Data for crystals that contain molybdenum: minimum direct gaps

This table contains calculated minimum direct gaps for 9 crystals that contain molybdenum. Method: r2SCAN. Code: Quantum ESPRESSO 7.5. Before the calculations reported here, each structure was relaxed using PBEsol. Mean atomic masses are derived from the formulas, not from the calculations.

\begin{tabular}{lrr}
\hline
crystal & minimum direct gap (eV) & mean atomic mass (u) \\
\hline
Mg2CrMoO8 (Amm2) & 3.00 & 27.05 \\
MgMoN2 (P6\_3/mmc) & 1.82 & 37.07 \\
Li2HfMoO6 (R3) & 2.94 & 38.43 \\
MoN2 (P6\_3/mmc) & 1.41 & 41.32 \\
WMoO6 (P4mm) & 0.38 & 46.97 \\
WMoO6 (Amm2) & 1.51 & 46.97 \\
WMoO6 (Fm-3m) & 0.40 & 46.97 \\
MoSi2 (P6\_222) & 0.69 & 50.71 \\
HfAg2MoO6 (R-3) & 1.29 & 58.62 \\
\hline
\end{tabular}

A higher mean atomic mass mostly goes with a smaller minimum direct gap in these crystals. The trend does not hold for HfAg2MoO6 relative to WMoO6 (P4mm): mean atomic mass 58.62 u against 46.97 u, minimum direct gap 1.29 eV against 0.38 eV. The crystal with the higher mean atomic mass thus has the larger minimum direct gap. Of the crystals listed, Mg2CrMoO8 has the largest minimum direct gap (3.00 eV) and WMoO6 (P4mm) the smallest (0.38 eV). Within the table, the 3 crystals that contain tungsten show a mean minimum direct gap of 0.76 eV, compared with 1.86 eV for those that do not.